# Crystals that contain nitrogen, calculated volume per atom and density

14 crystals that contain nitrogen. Columns: volume per atom and density. Values calculated with PBE, run in SIESTA 5.4.2.

| crystal | structure | volume per atom (Å³) | density (g/cm³) |
|---|---|---|---|
| Zr4C3N | R-3m | 12.90 | 6.68 |
| NbVN | P3m1 | 12.32 | 7.09 |
| GaAlN2 | Pmc2_1 | 11.28 | 4.59 |
| Zr2RuN3 | P-3m1 | 11.31 | 7.97 |
| W3Mo5N8 | Cm | 10.23 | 11.60 |
| InCd2N | Cmcm | 20.17 | 7.28 |
| YSc2InN4 | I-4m2 | 12.86 | 5.64 |
| ZrHf5N8 | I-4 | 15.68 | 8.29 |
| Y2In3N5 | Immm | 13.92 | 7.06 |
| Zr3Hf3C2N2 | R-3 | 14.77 | 9.68 |
| Ge2N2O | Cmc2_1 | 14.20 | 4.43 |
| ZrHfNb3CN4 | Imm2 | 11.47 | 8.93 |
| Sr2TaInN4 | C2/m | 14.57 | 7.51 |
| ZrTiN2 | P-6m2 | 10.96 | 6.33 |

Volume per atom versus density: no discernible pattern. For reference, density in g/cm³ equals 1.6605 times the mean atomic mass in u, divided by the volume per atom in Å³. Range of density: from 4.43 g/cm³ for Ge2N2O to 11.60 g/cm³ for W3Mo5N8. The results do not establish that all these crystals can be prepared. Several may exist only on paper.